**Computed degree of spin polarisation near the Fermi level and density of states near the Fermi level for a set of crystals that contain vanadium**

For 8 crystals that contain vanadium, the degree of spin polarisation near the Fermi level and density of states near the Fermi level were calculated with PBE+D3(BJ) in VASP. The results follow.

```json
[
  {"crystal": "VSbCl8", "structure": "Cmmm", "degree of spin polarisation (%)": 46.35, "DOS within 0.2 eV of the Fermi level (states/eV per atom)": 0.432},
  {"crystal": "VBiTe4", "structure": "P2/m", "degree of spin polarisation (%)": 33.73, "DOS within 0.2 eV of the Fermi level (states/eV per atom)": 0.609},
  {"crystal": "YVTe2Se2", "structure": "P-6m2", "degree of spin polarisation (%)": 19.01, "DOS within 0.2 eV of the Fermi level (states/eV per atom)": 0.713},
  {"crystal": "VPtTe4", "structure": "P2/m", "degree of spin polarisation (%)": 45.03, "DOS within 0.2 eV of the Fermi level (states/eV per atom)": 0.579},
  {"crystal": "NbVSe2S2", "structure": "P-6m2", "degree of spin polarisation (%)": 28.21, "DOS within 0.2 eV of the Fermi level (states/eV per atom)": 0.734},
  {"crystal": "VPtS4", "structure": "P2/m", "degree of spin polarisation (%)": 75.50, "DOS within 0.2 eV of the Fermi level (states/eV per atom)": 0.426},
  {"crystal": "VAlTe2Se2", "structure": "Pm", "degree of spin polarisation (%)": 33.76, "DOS within 0.2 eV of the Fermi level (states/eV per atom)": 0.520},
  {"crystal": "VPtSe4", "structure": "P2/m", "degree of spin polarisation (%)": 60.33, "DOS within 0.2 eV of the Fermi level (states/eV per atom)": 0.502}
]
```

The density of states near the Fermi level and the degree of spin polarisation near the Fermi level broadly move in opposite directions across the table. Compare VPtTe4 and VAlTe2Se2. The density of states near the Fermi level is higher for VPtTe4 (0.579 states/eV per atom) than for VAlTe2Se2 (0.520 states/eV per atom), while the degree of spin polarisation near the Fermi level is higher for VPtTe4 (45.03 %) than for VAlTe2Se2 (33.76 %).